Crystals of two elements: elastic constant C12, transverse speed of sound and mean nearest-neighbour distance

We calculated the elastic constant C12, transverse speed of sound and mean nearest-neighbour distance of 7 crystals of two elements. The method was PBEsol, and the program was the unnamed code.

| crystal | structure | C12 (GPa) | transverse speed of sound (km/s) | mean nearest-neighbour distance (Å) |
|---|---|---|---|---|
| RuO2 | Pa-3 | 218.13 | 4.529 | 1.9720 |
| LiAl | Fd-3m | 38.40 | 4.429 | 2.7365 |
| Al2Co | antifluorite | 85.79 | 3.514 | 2.4270 |
| V7Ni | I4/mmm | 173.34 | 3.148 | 2.5134 |
| V6Mo | R-3 | 172.21 | 2.690 | 2.5313 |
| Nb2Ru | I4/mmm | 244.70 | 2.482 | 2.7416 |
| ThRh2 | cubic Laves | 160.78 | 2.051 | 2.8235 |

- The transverse speed of sound of RuO2 is the highest in this set, at 4.529 km/s. At the other end, ThRh2 has a transverse speed of sound of 2.051 km/s.
- In this table, the transverse speed of sound mostly falls as the mean nearest-neighbour distance rises. A few crystals may depart from this.
- Compare LiAl with V7Ni. The mean nearest-neighbour distance is 2.7365 Å for LiAl and 2.5134 Å for V7Ni. The transverse speed of sound, however, is 4.429 km/s for LiAl and 3.148 km/s for V7Ni, so that of LiAl is higher.
- The mean nearest-neighbour distance of LiAl (2.7365 Å) is close to that of Nb2Ru (2.7416 Å). The transverse speed of sound, however, is 4.429 km/s for LiAl and 2.482 km/s for Nb2Ru.